Young's modulus and transverse speed of sound for a set of crystals that contain silicon

The table lists 8 crystals that contain silicon together with their Young's modulus and transverse speed of sound, calculated with r2SCAN+D3(BJ)-ATM in the unnamed code. The mean atomic mass is determined by the formula alone and requires no calculation.

| crystal | structure | Young's modulus (GPa) | mean atomic mass (u) | transverse speed of sound (km/s) |
|---|---|---|---|---|
| SnSiO4 | F-43m | 67.62 | 35.1 | 3.0 |
| SiSn | rock salt | 75.92 | 73.4 | 2.3 |
| TiSiO4 | F-43m | 76.41 | 23.3 | 3.8 |
| SiSn | wurtzite | 104.36 | 73.4 | 3.1 |
| LaTaSi2O8 | I-4m2 | 197.49 | 42.0 | 3.5 |
| LaTaSiGeO8 | I-4m2 | 206.55 | 45.7 | 3.5 |
| Si3SnO8 | Immm | 409.69 | 27.6 | 5.6 |
| HfSi3O8 | P2/m | 444.18 | 32.6 | 5.4 |

A higher transverse speed of sound goes, as a rule, with a higher Young's modulus. An exception is TiSiO4 compared with LaTaSi2O8. Although TiSiO4 has the higher transverse speed of sound, 3.8 km/s against 3.5 km/s, its Young's modulus of 76.41 GPa is lower than the 197.49 GPa of LaTaSi2O8. The transverse speed of sound ranges from 2.3 km/s for SiSn (rock salt) to 5.6 km/s for Si3SnO8.